## Worked example: volume per atom, formation energy and density of crystals that contain niobium

The table below lists the volume per atom, formation energy and density of 10 crystals that contain niobium, all calculated with PBEsol in VASP 6.6.1.

```
crystal	structure	volume per atom (Å³)	formation energy (eV/atom)	density (g/cm³)
TaNb6	I4/mmm	17.49	0.00	10.0
NbCuO3	R-3c	10.91	-1.99	6.2
K2Li8TaNbO10	P1	10.80	-2.33	4.0
TaNb2VSe10	Pm	26.87	-0.34	5.3
ZrNbGe2O6	Pmm2	13.42	-2.12	5.3
NbRhGe	half-Heusler	17.17	-0.59	8.7
Nb2MnB2	P4/mbm	11.03	-0.70	7.9
TaNbCo4	R-3m	12.18	-0.23	11.6
NbVB4	Immm	8.46	-0.76	6.1
TiTaNbN3	P-62m	10.86	-1.49	9.3
```

As a rule, crystals with a higher formation energy also have a higher density, though there are exceptions. Not every pair follows this. The density of TaNb2VSe10 (5.3 g/cm³) is lower than that of TiTaNbN3 (9.3 g/cm³), even though TaNb2VSe10 has a higher formation energy, -0.34 eV/atom against -1.49 eV/atom. The mean density is 5.2 g/cm³ for the 3 crystals that contain oxygen, and 8.4 g/cm³ for those that do not.